Point defects in crystals that contain oxygen and their computed outward shift of the neighbours and maximum shift of a host atom

We calculated outward shift of the neighbours and maximum shift of a host atom for 10 point defects in crystals that contain oxygen. The method was MACE-MPA-0, and the program was MACE 0.3.16.

\begin{tabular}{lrrrr}
\hline
crystal & crystal structure & defect & mean outward shift of neighbours (Å) & max. shift of a host atom (Å) \\
\hline
Sr2TiNbO6 & I4/m & O vacancy (6-fold site), cell of 29 atoms & 0.019 & 0.08 \\
MgGa2O4 & spinel & Mg-on-Ga antisite, cell of 28 atoms & 0.066 & 0.09 \\
Si3GeO8 & Cmmm & Si vacancy (site 1 of 2), cell of 23 atoms & 0.118 & 0.18 \\
LaCu7O12 & Im-3 & O vacancy, cell of 39 atoms & 0.043 & 0.19 \\
SrTiO3 & cubic perovskite & O vacancy, cell of 34 atoms & 0.142 & 0.19 \\
MoO2 & P4\_2/mnm & Mo vacancy, cell of 23 atoms & 0.244 & 0.32 \\
CsInO2 & P6\_3/mmc & In vacancy, cell of 31 atoms & 0.333 & 0.34 \\
NbPbO3 & cubic perovskite & O vacancy, cell of 39 atoms & 0.008 & 0.36 \\
Na2Zn2O3 & P2\_1/c & Zn vacancy, cell of 27 atoms & 0.307 & 0.58 \\
Ag2GeO3 & Pmmn & O vacancy (next to 1 Ge), cell of 23 atoms & -0.216 & 0.80 \\
\hline
\end{tabular}

In these data, the outward shift of the neighbours does not follow the maximum shift of a host atom in any clear way. For the outward shift of the neighbours, the O vacancy in Ag2GeO3 marks the low end of the table and the In vacancy in CsInO2 the high end.